Films that contain nitrogen: ionisation energy and mean nearest-neighbour distance

We ran LDA calculations in SIESTA for 15 films that contain nitrogen. The table shows the resulting ionisation energy and mean nearest-neighbour distance.

| crystal | crystal structure | film | ionisation energy (eV) | mean nearest-neighbour distance (Å) |
|---|---|---|---|---|
| ScN(11-20) | P6_3/mmc | 9.2 Å | 3.05 | 2.065 |
| Sc2Ga3N5(110) | – | 8 Å, Sc at the surface | 3.14 | 2.060 |
| Sc5InN6(100) | C2/m | 6.8 Å | 3.76 | 2.192 |
| ScInN2(11-20) | P3m1 | 5.3 Å | 4.55 | 2.038 |
| Al4PN3(11-20) | P3m1 | 8.2 Å | 4.56 | 1.900 |
| Al2Ga3N5(110) | – | 8 Å, Al at the surface | 4.69 | 1.988 |
| Al2Ga4As3N3(11-20) | – | 8 Å, N at the surface | 4.95 | 1.973 |
| AlGaAsN(11-20) | P3m1 | 7.0 Å | 4.99 | 2.008 |
| ZnSnN2(11-20) | R3m | 6.8 Å | 5.38 | 1.964 |
| InN(110) | zinc blende | 5.3 Å | 5.38 | 2.086 |
| ZnSiN2(11-20) | P3m1 | 4.6 Å | 5.77 | 1.746 |
| Zr3Si3Br2N6F4(010) | – | 7 Å, Br at the surface | 5.81 | 1.818 |
| Zr3Si3N6Cl2F4(010) | – | 7 Å, Cl at the surface | 5.97 | 1.800 |
| ZrSiN2F2(010) | – | 7 Å, F at the surface | 6.07 | 1.745 |
| Si3N4(0001) | P6_3/m | 5.8 Å | 6.32 | 1.659 |

Crystals with a higher ionisation energy tend to have a smaller mean nearest-neighbour distance. Compare InN(110) (ionisation energy 5.38 eV, mean nearest-neighbour distance 2.086 Å) with Al4PN3(11-20) (ionisation energy 4.56 eV, mean nearest-neighbour distance 1.900 Å). InN(110) has the higher ionisation energy, yet the larger mean nearest-neighbour distance. The mean ionisation energy is 3.62 eV for the 4 crystals that contain scandium. It is 5.44 eV for the remaining crystals. Si3N4(0001) has the highest ionisation energy in the table, with 6.32 eV. ScN(11-20) has the lowest ionisation energy, with 3.05 eV.